Point defects in crystals that contain selenium: maximum gap near the Fermi level and defect formation energy

For 12 point defects in crystals that contain selenium, the maximum gap near the Fermi level and defect formation energy were calculated with PBEsol using GPAW. The results are collected in the following table.

| crystal | crystal structure | defect | max. gap near the Fermi level (eV) | defect formation energy (eV) |
|---|---|---|---|---|
| VAlSe4 | I-4 | Se vacancy, cell of 29 atoms | 0.4 | 2.44 |
| CdHgSeS | R3m | S vacancy, cell of 27 atoms | 0.8 | 2.18 |
| ZnCd3Se2S2 | R3m | S vacancy (next to 3 Cd and 1 Zn), cell of 31 atoms | 1.0 | 3.18 |
| Cd6SeS5 | P3m1 | Cd vacancy (site 6 of 6), cell of 35 atoms | 0.9 | 3.32 |
| Ga2SeS | – | S-on-Se antisite, sheet, cell of 32 atoms | 2.2 | −0.22 |
| Zn2HgTe2Se | P3m1 | Zn vacancy (next to 3 Se and 1 Te), cell of 23 atoms | 0.5 | 1.85 |
| SnPb4Se5 | R-3m | Se vacancy (site 1 of 3), cell of 29 atoms | 0.6 | 2.15 |
| Zn3TeSeS | P3m1 | Se vacancy, cell of 23 atoms | 0.4 | 3.45 |
| Al5Ga3Te4Se4 | – | Ga-on-Se antisite (site 1 of 3), sheet, cell of 32 atoms | 0.4 | 3.17 |
| WSeS | – | S vacancy, sheet, cell of 35 atoms | 1.3 | 3.28 |
| BiSb3Te2Se4 | – | Se vacancy (site 2 of 4), sheet, cell of 19 atoms | 0.5 | 1.36 |
| BiSb3Te3Se3 | – | Se vacancy (next to 2 Bi and 4 Sb), sheet, cell of 19 atoms | 0.3 | 1.90 |

The Se vacancy in Zn3TeSeS shows the highest defect formation energy, 3.45 eV, whereas the S-on-Se antisite in Ga2SeS shows the lowest, −0.22 eV. No clear relation between the defect formation energy and the maximum gap near the Fermi level is apparent in this table.

The defect energies are for neutral defects, with atoms exchanged against the pure elements.